**Crystals of two elements and their calculated band gaps**

Calculated values of the band gaps for 18 crystals of two elements are summarized below. The calculations used RPBE as implemented in GPAW. Relaxation of the crystal structures had been carried out earlier, with PBE+D3(BJ). The column for the mean atomic mass is derived from the formula rather than from the calculations.

| crystal | band gap (eV) | mean atomic mass (u) |
|---|---|---|
| BiF5 (I4/m) | 2.1 | 50.7 |
| Sb2Se3 (R-3m) | 0.0 | 96.1 |
| MoS2 (R3m) | 0.8 | 53.4 |
| AsF5 (I4/m) | 3.8 | 28.3 |
| HfTe2 (CdI2 type) | 0.0 | 144.6 |
| Nb2O5 (Pmmn) | 2.3 | 38.0 |
| Bi2Se3 (R-3m) | 0.2 | 131.0 |
| SnSe2 (CdI2 type) | 0.4 | 92.2 |
| WSe2 (P6_3/mmc) | 0.9 | 113.9 |
| WS2 (P6_3/mmc) | 0.9 | 82.7 |
| ZrS2 (CdI2 type) | 0.6 | 51.8 |
| HfCl4 (C2/c) | 3.9 | 64.1 |
| HfS2 (CdI2 type) | 0.9 | 80.9 |
| NbSe2 (R3m) | 0.0 | 83.6 |
| MoS2 (P6_3/mmc) | 0.8 | 53.4 |
| TiCl4 (C2/c) | 2.4 | 37.9 |
| ZrCl4 (C2/c) | 3.5 | 46.6 |
| MoS2 (CdI2 type) | 0.0 | 53.4 |

In general, the band gap is smaller where the mean atomic mass is higher, with some exceptions. Compared with MoS2 (CdI2 type), WSe2 has a higher mean atomic mass (113.9 u versus 53.4 u) but a band gap that is larger (0.9 eV versus 0.0 eV), contrary to the general tendency.

For TiCl4 2.4 eV, ZrCl4 3.5 eV, HfCl4 3.9 eV, which varies one element down a group of the periodic table, each step raises the band gap. A mean band gap of 3.3 eV is found for the 3 crystals that contain chlorine, compared with 0.9 eV for the rest.